The table below lists the mean nearest-neighbour distance and Young's modulus of 8 crystals with the zinc-blende structure that contain tellurium, calculated with PET-OMAD-S in UPET.

```
crystal  mean nearest-neighbour distance (Å)  Young's modulus (GPa)
HgTe                                  2.8237                   24.2
BeTe                                  2.4314                   94.3
CdTe                                  2.8129                   36.7
ZnTe                                  2.6301                   60.8
PdTe                                  2.5858                   15.6
MgTe                                  2.7874                   25.3
RhTe                                  2.5380                   19.7
YTe                                   2.9304                   60.1
```

For these crystals, knowing the Young's modulus tells you little about the mean nearest-neighbour distance.